The table collects the calculated basal-plane Drude plasma energy, density, band gap and mean nearest-neighbour distance of 6 crystals that contain gallium, obtained with PBEsol as implemented in the unnamed plane-wave code.

| crystal | structure | basal-plane Drude plasma energy (eV) | density (g/cm³) | band gap (eV) | mean nearest-neighbour distance (Å) |
|---|---|---|---|---|---|
| TiGa | P4/mmm | 5.26 | 6.5 | 0.0 | 2.7741 |
| TiGa3 | P4/mmm | 5.45 | 6.5 | 0.0 | 2.7698 |
| SrGa4 | I4/mmm | 5.37 | 5.9 | 0.0 | 2.7119 |
| NbGa3 | I4/mmm | 2.22 | 8.1 | 0.0 | 2.6682 |
| GaAuPdSn | P3m1 | 7.58 | 10.6 | 0.0 | 2.6496 |
| Ga2CuIr | P4/mmm | 4.39 | 12.2 | 0.0 | 2.5822 |

Across the table, a higher density mostly coincides with a smaller mean nearest-neighbour distance. One deviation is seen for TiGa compared with SrGa4: the density is higher for TiGa (6.5 g/cm³) than for SrGa4 (5.9 g/cm³), whereas the mean nearest-neighbour distance of TiGa (2.7741 Å) is larger than that of SrGa4 (2.7119 Å). The largest mean nearest-neighbour distance in the table is found for TiGa (2.7741 Å), and the smallest mean nearest-neighbour distance for Ga2CuIr (2.5822 Å).